# Computed band gaps in crystals of space group P6_3/mmc

The table below lists the band gaps of 6 crystals of space group P6_3/mmc, which I calculated with revPBE in Quantum ESPRESSO 7.5. The geometries came from an earlier relaxation with PBE. The mean atomic mass was derived from the formula rather than from the runs.

| crystal | band gap (eV) | mean atomic mass (u) |
|---|---|---|
| PbBiO2 | 0.00 | 112.04 |
| CsMgCl3 | 5.38 | 52.71 |
| TiMn2 | 0.00 | 52.58 |
| Sc2Zn2O5 | 2.67 | 33.41 |
| Zn2Al2O5 | 2.18 | 29.41 |
| NaS | 0.00 | 27.52 |

Across these crystals, knowing the mean atomic mass told little about the band gap. CsMgCl3 and TiMn2 had nearly the same mean atomic mass (52.71 u and 52.58 u) but clearly different band gap: 5.38 eV against 0.00 eV.